This entry collects density of states near the Fermi level, density and mean nearest-neighbour distance for 14 crystals of space group Pmm2. The values come from r2SCAN calculations carried out in VASP. No calculation is needed for the mean atomic mass, which is determined by the formula.

| crystal | mean atomic mass (u) | DOS within 0.2 eV of the Fermi level (states/eV per atom) | density (g/cm³) | mean nearest-neighbour distance (Å) |
|---|---|---|---|---|
| In2CoAu4Sn | 149.4 | 0.91 | 12.6 | 2.7405 |
| CuAgPdSn | 99.1 | 0.31 | 10.1 | 2.7123 |
| Cu5PdSn2 | 82.7 | 0.29 | 9.5 | 2.6433 |
| MnFe3 | 55.6 | 1.08 | 9.3 | 2.3885 |
| ZrHf2TaSi4 | 92.7 | 0.40 | 8.9 | 2.6577 |
| NbMoC2 | 53.2 | 0.61 | 8.1 | 2.2120 |
| Zr2HfTiSi4 | 65.1 | 0.39 | 6.3 | 2.6662 |
| Ti3TaSi4 | 54.6 | 0.42 | 6.0 | 2.6604 |
| BaPbNCl | 98.5 | 0.25 | 6.0 | 2.6147 |
| Ge7Pb | 89.5 | 0.04 | 6.0 | 2.4924 |
| TiNbV2Si4 | 44.4 | 0.50 | 5.2 | 2.5529 |
| ZrTiV2Si4 | 44.2 | 0.51 | 4.9 | 2.5155 |
| Al3InSb4 | 85.4 | 0.58 | 4.8 | 2.7169 |
| Si4GeC3 | 27.6 | 0.09 | 3.7 | 1.9628 |

In terms of mean nearest-neighbour distance, In2CoAu4Sn comes top with 2.7405 Å and Si4GeC3 bottom with 1.9628 Å. Crystals with a larger mean nearest-neighbour distance generally have a higher mean atomic mass as well, though not without exception. Compare Ti3TaSi4 and Ge7Pb: the mean nearest-neighbour distance is larger for Ti3TaSi4 (2.6604 Å as opposed to 2.4924 Å), yet the mean atomic mass of Ti3TaSi4 is lower, at 54.6 u against 89.5 u. The mean nearest-neighbour distance of In2CoAu4Sn, 2.7405 Å, is close to that of CuAgPdSn, 2.7123 Å. Their mean atomic mass, however, is quite different, at 149.4 u and 99.1 u.